Surface energy, minimum direct gap and electron affinity of films that contain arsenic

For this table we took 11 films that contain arsenic and ran PBE calculations in VASP to get their surface energy, minimum direct gap and electron affinity.

| crystal | crystal structure | film | surface energy (J/m²) | minimum direct gap (eV) | electron affinity (eV) |
|---|---|---|---|---|---|
| In3AsPN(11-20) | P3m1 | 4.0 Å | 0.291 | 1.457 | 3.85 |
| Al3As2P(100) | I-4m2 | 6.0 Å | 0.813 | 0.563 | 5.07 |
| Ga5Sb2As3(100) | C2 | 14.1 Å | 0.708 | 0.854 | 3.68 |
| Ga3As2N(100) | Imm2 | 7.6 Å | 0.464 | 1.171 | 4.03 |
| Ga2In3As2P3(010) | Cm | 8.3 Å | 0.512 | 1.169 | 3.92 |
| In4As2PN(010) | Cm | 10.3 Å | 0.415 | 0.534 | 4.51 |
| Ca4AsPI2(010) | C2/m | 4.4 Å | 0.541 | 1.594 | 2.46 |
| Na3AsSe4(100) | P-42_1c | 11.1 Å | 0.207 | 0.942 | 4.62 |
| AlIn4As5(010) | Cm | 4.3 Å | 0.390 | 1.641 | 3.57 |
| AlInSbAs(11-20) | P3m1 | 15.3 Å | 0.425 | 0.560 | 4.28 |
| Al3AsN2(100) | Imm2 | 4.9 Å | 1.117 | 1.283 | 4.10 |

Of all the crystals, AlIn4As5(010) had the largest minimum direct gap, 1.641 eV, and In4As2PN(010) had the smallest minimum direct gap, 0.534 eV. As a tendency rather than a strict rule, the crystals with the larger electron affinities had the smaller minimum direct gaps.

One exception was Al3AsN2(100) against Ga5Sb2As3(100). Al3AsN2(100) had the larger electron affinity (4.10 eV against 3.68 eV), yet its minimum direct gap was larger, 1.283 eV against 0.854 eV. Likewise, when we put Al3As2P(100) next to In4As2PN(010), Al3As2P(100) had the larger electron affinity at 5.07 eV compared with 4.51 eV, but for minimum direct gap it was the other way round from what the trend suggested, with 0.563 eV for Al3As2P(100) being larger than 0.534 eV for In4As2PN(010).